## Table of elastic constant C11, elastic constant C12 and mean nearest-neighbour distance for crystals that contain gallium

We use UPET to calculate, with PET-OMAD-S, the elastic constant C11, elastic constant C12 and mean nearest-neighbour distance of 7 crystals that contain gallium. The table collects the results. The column of mean atomic mass needs no calculation. We read it off the formula.

\begin{tabular}{lrrrrr}
\hline
crystal & structure & mean atomic mass (u) & C11 (GPa) & C12 (GPa) & mean nearest-neighbour distance (Å) \\
\hline
Ga4In3Sb7 & R3m & 105.4 & 77.0 & 27.8 & 2.69 \\
Ga2InBiAs2 & P3m1 & 102.2 & 84.6 & 34.2 & 2.52 \\
AlGaBiAs & R3m & 95.2 & 79.8 & 30.2 & 2.54 \\
La2ScGa9 & P-3m1 & 79.2 & 126.9 & 50.4 & 2.87 \\
Ga5In2As7 & R3m & 78.8 & 106.3 & 38.4 & 2.48 \\
Ga5InAs5N & P3m1 & 71.0 & 89.9 & 69.2 & 2.37 \\
Ga2PdSi2 & P-3m1 & 60.4 & 107.9 & 58.5 & 2.48 \\
\hline
\end{tabular}

The elastic constant C12 ranges from 27.8 GPa for Ga4In3Sb7 to 69.2 GPa for Ga5InAs5N. On the whole, the crystals with the higher mean atomic mass have the lower elastic constant C12. Compare Ga2InBiAs2 and AlGaBiAs. The mean atomic mass of Ga2InBiAs2 is higher, 102.2 u against 95.2 u, but its elastic constant C12 is higher: 34.2 GPa against 30.2 GPa.